### Substitution energy, distance to the site's neighbours and change in volume per atom for a set of cadmium-doped crystals

Listed here are substitution energy, distance to the site's neighbours and change in volume per atom for 10 cadmium-doped crystals. They were obtained from calculations with SevenNet at the SevenNet-0 level.

| crystal | crystal structure | defect | substitution energy (eV) | mean distance to neighbours (Å) | change in volume (%) |
|---|---|---|---|---|---|
| Mg6AlSn | P-6m2 | Cd-doped, cell of 24 atoms | -0.011 | 3.1394 | -0.1 |
| GaInSbP | P3m1 | Cd-doped, cell of 36 atoms | 0.023 | 2.7105 | -1.0 |
| Ga4In2Sb5P | Pm | Cd-doped, cell of 24 atoms | 0.060 | 2.7909 | -0.6 |
| AlGaAg2Se4 | I-4 | Cd-doped, cell of 32 atoms | 0.515 | 2.6491 | 1.4 |
| Li3Sb | P6_3/mmc | Cd-doped, cell of 24 atoms | 0.794 | 3.0158 | 0.8 |
| TiAl6W | C2/m | Cd-doped, cell of 24 atoms | 1.202 | 2.8754 | 2.1 |
| AlGaAsN | P3m1 | Cd-doped, −1% biaxial strain in the (0001) plane, cell of 36 atoms | 1.556 | 2.3166 | 1.8 |
| InF3 | R-3c | Cd-doped, cell of 32 atoms | 3.495 | 2.2304 | 2.9 |
| AlGa2InO6 | R3 | Cd-doped, cell of 40 atoms | 6.429 | 2.2555 | 3.3 |
| Al2SiO5 | Pnma | Cd-doped, cell of 32 atoms | 7.415 | 2.1107 | 3.0 |

At the upper end of the distance to the site's neighbours range is Cd-doped Mg6AlSn with 3.1394 Å. At the lower end is Cd-doped Al2SiO5 with 2.1107 Å. There is a tendency for the substitution energy to be lower in crystals whose distance to the site's neighbours is larger, with some exceptions.

The tendency does not hold for Cd-doped Li3Sb compared with Cd-doped GaInSbP. With a larger distance to the site's neighbours (3.0158 Å, against 2.7105 Å for Cd-doped GaInSbP), Cd-doped Li3Sb has a higher substitution energy, 0.794 eV against 0.023 eV. The same inconsistency appears for Cd-doped TiAl6W relative to Cd-doped AlGaAg2Se4. Cd-doped TiAl6W has the larger distance to the site's neighbours (2.8754 Å vs. 2.6491 Å), whereas its substitution energy is higher (1.202 eV vs. 0.515 eV). Averaged over the 3 crystals that contain antimony, the distance to the site's neighbours is 2.8391 Å, against 2.5110 Å for the remaining crystals. Only neutral defects are considered. Atoms are exchanged with the pure elements.